## Density, volume per atom and band gap of crystals that contain selenium

Here we have calculated the density, volume per atom and band gap for 13 crystals that contain selenium, using r2SCAN0 as the method and the unnamed code as the program, and collected the results in a table. The mean atomic mass in the table is not a result of the calculations. It follows directly from the chemical formula.

```
crystal      structure  mean atomic mass (u)  density (g/cm³)  volume per atom (Å³)  band gap (eV)
LiAlSe2          I-42d                    48             3.47                  22.9          4.892
Cu2Se            Pn-3m                    69             4.86                  23.5          3.831
Cu8Se3O          F-43m                    63             5.09                  20.7          3.450
Cu4SeO           P-43m                    58             5.54                  17.5          3.388
Cu8SeO3          F-43m                    53             5.76                  15.3          3.091
AlAgSe2          P-4m2                    73             4.97                  24.4          2.844
Al2GaAg3Se6         C2                    77             5.20                  24.5          2.494
Ga3CuAs2Se2      P-4m2                    73             5.46                  22.1          1.947
GaAgSe2          P-4m2                    84             5.66                  24.6          1.886
ZnAg2SnSe3S         Cm                    84             5.49                  25.3          1.757
ZnCu2SnSe3S         Cm                    73             5.43                  22.2          1.745
ZnAu2SnSe3S         Cm                   106             7.07                  24.9          1.383
Ga3AuAs2Se2      P-4m2                    89             6.36                  23.3          1.342
```

Reading down the column, we find that the volume per atom is largest for ZnAg2SnSe3S, at 25.3 Å³, and smallest for Cu8SeO3, at 15.3 Å³. As a rule of thumb for this table, a larger volume per atom mostly comes with a higher mean atomic mass, even if not every pair of crystals follows it. The comparison of LiAlSe2 with Cu8Se3O goes against the trend. Although LiAlSe2 has the larger volume per atom of the two, 22.9 Å³ rather than 20.7 Å³, its mean atomic mass is lower: 48 u against 63 u. Looking only at the volume per atom, we could hardly tell Al2GaAg3Se6 (24.5 Å³) from ZnAu2SnSe3S (24.9 Å³). Their mean atomic mass, on the other hand, is clearly different, with 77 u and 106 u.